### Shear modulus, Poisson's ratio, elastic constant C44 and minimum optical phonon frequency of crystals of three elements

The following table gives calculated values of shear modulus, Poisson's ratio, elastic constant C44 and minimum optical phonon frequency for 11 crystals of three elements. All calculations used SevenNet-l3i5+D3(BJ) and were run in SevenNet 0.13.0.

```
crystal	structure	shear modulus (GPa)	Poisson's ratio	C44 (GPa)	min. optical phonon at Γ (cm⁻¹)
ZrSi5N8	R-3m	172.3	0.2369	164.7	143.1
Si4GeC5	R3m	125.6	0.2556	106.4	117.1
Al5GaN6	P31m	112.2	0.2638	103.8	200.9
AlIn3O6	R3	74.2	0.3106	70.5	132.4
Ga3SbO6	R3	60.6	0.3273	55.6	122.3
Sc3SbO6	R3	54.2	0.3053	60.5	89.5
HfSiC2	P6_3mc	51.7	0.3581	27.4	42.8
Mg7Se2S5	I-4m2	16.8	0.3662	23.2	44.3
Cs3MgCl5	I4/mcm	7.4	0.2648	9.8	28.1
Rb3Cr2Cl9	P6_3/mmc	7.2	0.2967	4.8	23.3
ScBiO4	I-4	6.1	0.2457	6.8	89.3
```

Of all entries, Al5GaN6 has the highest minimum optical phonon frequency (200.9 cm⁻¹) and Rb3Cr2Cl9 the lowest (23.3 cm⁻¹). Crystals with a higher minimum optical phonon frequency tend to have a higher elastic constant C44 as well. An exception: AlIn3O6 has a higher minimum optical phonon frequency than Si4GeC5 (132.4 cm⁻¹ and 117.1 cm⁻¹), but the elastic constant C44 of AlIn3O6, 70.5 GPa, is lower than that of Si4GeC5, 106.4 GPa. Another counterexample follows from the values for ScBiO4 and HfSiC2. The minimum optical phonon frequency is 89.3 cm⁻¹ for ScBiO4 and 42.8 cm⁻¹ for HfSiC2, and the elastic constant C44 is 6.8 GPa for ScBiO4 and 27.4 GPa for HfSiC2, so ScBiO4 has the higher minimum optical phonon frequency but its elastic constant C44 is lower.